Crystals of space group P3m1: effective electron mass and effective hole mass

The effective electron mass and effective hole mass shown for these 11 crystals of space group P3m1 come from PBE calculations run in FLEUR. All structures come from an earlier relaxation with PBEsol. The mean atomic mass is derived from the formula alone. These calculations say nothing about whether every crystal listed can be made, and some are known only on paper.

```
crystal,electron mass (mₑ),hole mass (mₑ),mean atomic mass (u)
MgCdHgTe3,0.04,0.11,120
ScAlGaN3,0.47,0.71,31
YAlN2,0.25,1.86,36
AlGaSbAs,0.12,0.13,73
YScAlN3,0.28,0.43,34
GaAlN2,0.24,0.68,31
Si4SnC5,0.35,0.61,29
GaBSbP,0.39,0.24,58
InAlN2,0.15,0.42,42
ZnSiN2,0.24,0.65,30
NaBiTeSe,0.31,0.15,110
```

Crystals with a larger effective hole mass tend to have a lower mean atomic mass, though not in every case. YAlN2 runs against this: its effective hole mass is larger than that of Si4SnC5 (1.86 mₑ against 0.61 mₑ), yet its mean atomic mass is higher (36 u against 29 u). Crystals that contain nitrogen, 6 in number, average 0.79 mₑ in effective hole mass. The remaining ones average 0.25 mₑ.